The table lists the elastic constant C13, density of states near the Fermi level, elastic constant C44 and elastic constant C11 of 11 crystals that contain arsenic. All values were calculated with PBE in VASP.

```
crystal      structure  C13 (GPa)  DOS within 0.2 eV of the Fermi level (states/eV per atom)  C44 (GPa)  C11 (GPa)
Ga2In3Sb4As        R3m       21.9                                                        0.1      20.00      68.12
InBSbAs            R3m       30.0                                                        0.4      32.79     106.43
AlBSbAs            R3m       32.2                                                        0.2      43.63     153.80
MgAl2As2          R-3m       33.0                                                        0.1      27.38     113.43
In2BAs3           P3m1       35.1                                                        0.1      26.79      78.88
Ga3As2N           P3m1       38.9                                                        0.1      37.44     112.37
Al2GaAs2N         P3m1       45.0                                                        0.1      35.56     112.86
SrCoAgAs2       P4/nmm       54.9                                                        0.5      45.26     132.60
WSiAs           P4/nmm      121.9                                                        0.5      91.39     227.32
Ta2AsP           P-6m2      147.1                                                        0.2     186.91     268.41
MnWAs           P4/nmm      169.1                                                        1.0      50.10     205.36
```

The elastic constant C11 ranges from 68.12 GPa for Ga2In3Sb4As to 268.41 GPa for Ta2AsP. As a rule, the elastic constant C11 is higher where the elastic constant C44 is higher. The rule is not strict. Not every pair fits. For Ga3As2N the elastic constant C44 is 37.44 GPa and the elastic constant C11 is 112.37 GPa. For MgAl2As2 they are 27.38 GPa and 113.43 GPa. The elastic constant C11 of Ga3As2N is lower, although its elastic constant C44 is higher. Crystals that contain indium: 3 entries, mean elastic constant C11 84.48 GPa. All others: mean elastic constant C11 165.77 GPa. Whether each crystal can be made remains open. Some appear only on paper.